Crystals of space group R-3m: calculated minimum direct gap, maximum zone-centre phonon frequency without LO shift, minimum optical phonon frequency and density

Calculations with PBEsol in Quantum ESPRESSO provide the minimum direct gap, maximum zone-centre phonon frequency without LO shift, minimum optical phonon frequency and density of the 10 crystals of space group R-3m compiled below.

```
crystal,minimum direct gap (eV),"max. phonon at Γ, no LO shift (cm⁻¹)",min. optical phonon at Γ (cm⁻¹),density (g/cm³)
CaP2C,0.7,1286.10,134,1.8
B6As,2.7,1016.30,223,3.6
Cs2HgS2O6,1.8,922.40,62,5.3
Li5NCl2,2.1,656.43,104,1.9
SrMgF4,6.3,389.10,-106,4.0
Sr2IN,1.8,351.51,66,5.0
Ba2SO,2.0,291.51,66,5.2
ScAgS2,1.6,289.56,47,4.9
YAgS2,2.0,273.08,44,5.3
LiInSe2,1.0,270.83,79,5.5
```

The density ranges from 1.8 g/cm³ for CaP2C to 5.5 g/cm³ for LiInSe2. For the majority of entries, a higher maximum zone-centre phonon frequency without LO shift is accompanied by a lower density. Cs2HgS2O6 and ScAgS2 depart from this tendency. Cs2HgS2O6 has the higher maximum zone-centre phonon frequency without LO shift (922.40 cm⁻¹ against 289.56 cm⁻¹), yet its density (5.3 g/cm³) is higher than that of ScAgS2 (4.9 g/cm³). Averaged over the 4 crystals that contain sulfur, the density is 5.2 g/cm³. For the remaining crystals, the mean is 3.6 g/cm³. In the table, negative phonon frequencies denote imaginary frequencies. Where one occurs, the structure is not stable in the given form.